Using SevenNet 0.13.0 at the SevenNet-l3i5 level, we obtain the formation energy, density and mean nearest-neighbour distance of 9 crystals of space group Cmmm that contain molybdenum, listed in the table. The column for the mean atomic mass follows from each formula and needs no calculation.

```
crystal,formation energy (eV/atom),mean atomic mass (u),density (g/cm³),mean nearest-neighbour distance (Å)
WMo,-0.043,139.9,14.4,2.75
HfMo,0.033,137.2,12.3,2.79
WMo3,-0.015,117.9,12.2,2.74
NbMo3,-0.075,95.2,9.6,2.72
NbMo,-0.095,94.4,9.2,2.79
NbMoSe4,-0.396,84.1,6.1,2.56
TiMo3,-0.082,83.9,8.7,2.72
RuWMoB2,-0.313,80.5,11.8,2.16
WMoSi4,-0.442,65.4,8.0,2.60
```

WMo has the highest density in the table (14.4 g/cm³), and NbMoSe4 has the lowest density (6.1 g/cm³). The density and the formation energy tend to move together: where the density is higher, the formation energy is usually higher too. A case that does not fit is the comparison of RuWMoB2 (density 11.8 g/cm³, formation energy −0.313 eV/atom) with TiMo3 (density 8.7 g/cm³, formation energy −0.082 eV/atom), where the higher density is accompanied by a lower formation energy. The mean density is 8.3 g/cm³ among the 3 crystals that contain niobium and 11.2 g/cm³ among the others.